In the table that follows, 10 crystals of space group Pm are listed together with their formation energy, density and bulk modulus. These values were not measured but calculated, with MACE-MPA-0 in MACE 0.3.16.

```
crystal      formation energy (eV/atom)  density (g/cm³)  bulk modulus (GPa)
Mn2In3Rh2Sb                      -0.118             8.80                  85
GaIn3SbAs2P                      -0.217             5.18                  53
LiAl2FeNi2                       -0.328             5.42                 108
Pt3Ir5WMo7                       -0.336            16.60                 323
TiFe3B4                          -0.493             6.36                 221
CoNi6IrSi8                       -0.538             6.96                 172
Pt3IrSi3Ge                       -0.642            12.60                 196
Zn4TeSe2S                        -0.652             4.97                  53
Zr3NiSi4                         -0.661             5.61                 125
Mg2Zn3CdO6                       -1.818             5.93                 149
```

In most cases, a crystal with a higher density than another also had a higher bulk modulus. An exception was found in Mn2In3Rh2Sb and Mg2Zn3CdO6. Although the density was higher for Mn2In3Rh2Sb (8.80 g/cm³) than for Mg2Zn3CdO6 (5.93 g/cm³), the bulk modulus of Mn2In3Rh2Sb was lower: 85 GPa against 149 GPa. Splitting the table into the 3 crystals that contain iridium and the rest gave mean values of the density of 12.05 g/cm³ and 6.04 g/cm³, respectively.